**Comparing minimum direct gaps in crystals that contain oxygen**

The table below collects the minimum direct gaps for 11 crystals that contain oxygen, computed with G0W0@PBE in VASP. Just so it's clear where the structures come from, they had been relaxed with PBEsol beforehand, not with the method used for these values. As for the mean atomic mass, that's read straight off the formula rather than computed.

\begin{tabular}{lrrr}
\hline
crystal & structure & minimum direct gap (eV) & mean atomic mass (u) \\
\hline
B3BiO6 & C2 & 6.31 & 33.74 \\
Ba2SrSO6 & Fm-3m & 5.71 & 49.03 \\
ZrHf2TiO8 & I-42m & 5.39 & 52.01 \\
ZrHf2TiO8 & Pm & 4.87 & 52.01 \\
K2HgO2 & I4/mmm & 4.23 & 62.16 \\
BaTi2PbO6 & P4mm & 3.48 & 53.63 \\
SrTiO3 & I4/mcm & 3.48 & 36.70 \\
Hf3SiO8 & P-4m2 & 3.24 & 57.63 \\
HfTiPb2O6 & Amm2 & 2.94 & 73.68 \\
HfSn3O8 & P-42m & 2.89 & 55.22 \\
NaTlO & P6\_3mc & 2.14 & 81.12 \\
\hline
\end{tabular}

- If we look down the minimum direct gap column, B3BiO6 has the largest minimum direct gap, 6.31 eV, while NaTlO has the smallest minimum direct gap, 2.14 eV.
- As a rough rule in this table, a larger minimum direct gap goes along with a lower mean atomic mass, with some exceptions.
- Take ZrHf2TiO8 (I-42m) and SrTiO3, though. The minimum direct gap of ZrHf2TiO8 (I-42m) is larger, 5.39 eV to 3.48 eV, but its mean atomic mass, at 52.01 u, is higher than the 36.70 u of SrTiO3.
- If you put K2HgO2 next to HfSn3O8, you see the tendency fail again. The minimum direct gap of K2HgO2 is larger (4.23 eV against 2.89 eV), but its mean atomic mass (62.16 u) is higher than that of HfSn3O8 (55.22 u).